**Mean nearest-neighbour distance and minimum direct gap of crystals that contain gallium**

Below are mean nearest-neighbour distance and minimum direct gap of 13 crystals that contain gallium. None of the values is measured. They were computed in VASP 6.6.1 with r2SCAN. Mean atomic mass comes from the chemical formula, not from the calculations.

| crystal | mean nearest-neighbour distance (Å) | minimum direct gap (eV) | mean atomic mass (u) |
|---|---|---|---|
| Y2AlGaN4 (P3m1) | 2.025 | 2.18 | 41 |
| Al3Ga2In2Sb7 (I-4m2) | 2.699 | 0.81 | 93 |
| Ga3In2As5 (R3m) | 2.499 | 0.19 | 81 |
| AlGaInN3 (Cm) | 1.941 | 1.68 | 42 |
| KGaSiO4 (P6_3) | 1.839 | 4.73 | 29 |
| Al2Ga3Sb5 (C2) | 2.662 | 1.01 | 87 |
| AgGaS2 (P3m1) | 2.442 | 1.50 | 60 |
| GaInO3 (R-3c) | 1.998 | 2.14 | 47 |
| K2GaBO4 (F-43m) | 1.930 | 4.18 | 28 |
| CsGaO2 (Fd-3m) | 2.244 | 3.75 | 59 |
| Al5GaAs6 (P3m1) | 2.457 | 1.78 | 55 |
| La2YGaO6 (R-3) | 2.101 | 4.90 | 53 |
| Sc2GaInN4 (Pmmm) | 2.197 | 0.82 | 41 |

At the top of the minimum direct gap range is La2YGaO6, with 4.90 eV. At the bottom is Ga3In2As5, with 0.19 eV. The mean nearest-neighbour distance and the minimum direct gap tend to move in opposite directions. Crystals with a larger mean nearest-neighbour distance mostly have a smaller minimum direct gap. Not every pair fits. For CsGaO2, the mean nearest-neighbour distance is 2.244 Å, larger than the 1.941 Å of AlGaInN3. Its minimum direct gap of 3.75 eV is larger than the 1.68 eV of AlGaInN3. The 5 crystals that contain oxygen have a mean minimum direct gap of 3.94 eV. The others average 1.25 eV.

Not all of these crystals are known to be makeable. The calculations do not settle this. Some exist only on paper.